Table of volume per atom and density for crystals that contain carbon

For 16 crystals that contain carbon, we calculated the volume per atom and density with r2SCAN+rVV10, using the unnamed plane-wave code. The results are collected in the table below. The mean atomic mass listed alongside is simply derived from each formula.

```
crystal            volume per atom (Å³)  density (g/cm³)  mean atomic mass (u)
Ta8Nb2C5 (C2/m)                   13.78           13.604                   113
NiPd5C2 (C2)                      12.45           10.253                    77
Co4BC (Fdd2)                       8.97            7.974                    43
Zr8C3N5 (Cm)                      12.38            7.009                    52
Zr4C3O (Cmmm)                     12.75            6.785                    52
ZrHfSi2C4 (Cm)                    12.73            6.099                    47
Si4Ge5Pb2C (P3m1)                 21.57            5.785                    75
Ti2GaC (R-3m)                     13.48            5.464                    44
Zr3Si4Ge4C3 (R3m)                 17.06            4.955                    51
Mo2Si3C5 (Imm2)                   11.42            4.889                    34
Nb2Si3C5 (Imm2)                   11.83            4.633                    33
GeSiC2 (P-6m2)                    15.08            3.433                    31
H2C6S2I2O (P-1)                   16.59            3.141                    31
PTeH2C8F3 (P-1)                   13.17            2.637                    21
BeC2 (rutile)                      9.61            1.902                    11
CS2 (rutile)                      26.41            1.595                    25
```

The volume per atom and the density vary largely independently of each other across the table. A crystal's density equals its mean atomic mass divided by its volume per atom. In units of u and Å³, the ratio is multiplied by 1.6605 to give g/cm³. The volume per atom ranges from 8.97 Å³ for Co4BC to 26.41 Å³ for CS2.